In the table below, 10 crystals that contain sulfur are listed together with their maximum zone-centre phonon frequency without LO shift and minimum optical phonon frequency, which were calculated with PET-OMat-S using UPET.

<table>
<tr><th>crystal</th><th>max. phonon at Γ, no LO shift (cm⁻¹)</th><th>min. optical phonon at Γ (cm⁻¹)</th></tr>
<tr><td>MoSO6 (P4/mbm)</td><td>967</td><td>-543.8</td></tr>
<tr><td>Ga2TeS (P4/mmm)</td><td>195</td><td>-127.9</td></tr>
<tr><td>Ge8Se5S3 (C2/m)</td><td>181</td><td>-117.1</td></tr>
<tr><td>BaZrS3 (P6_3/mmc)</td><td>354</td><td>-108.4</td></tr>
<tr><td>Sn3P2S3 (P-62m)</td><td>264</td><td>-101.4</td></tr>
<tr><td>Pb5TeS4 (I4/m)</td><td>198</td><td>-47.8</td></tr>
<tr><td>Ba2MnHgS4 (P4/mmm)</td><td>331</td><td>-45.4</td></tr>
<tr><td>Pb6TeSe3S2 (P2)</td><td>192</td><td>-40.4</td></tr>
<tr><td>ZrHfPb2S6 (Pmm2)</td><td>380</td><td>-32.9</td></tr>
<tr><td>OsS2 (Pa-3)</td><td>446</td><td>114.3</td></tr>
</table>

The highest minimum optical phonon frequency in the table is found for OsS2 (114.3 cm⁻¹), the lowest for MoSO6 (-543.8 cm⁻¹). The values of the maximum zone-centre phonon frequency without LO shift and of the minimum optical phonon frequency show no evident relation to each other in this table. Imaginary phonon frequencies are reported in the table as negative values and are taken to mean that the structure, as given, is not stable.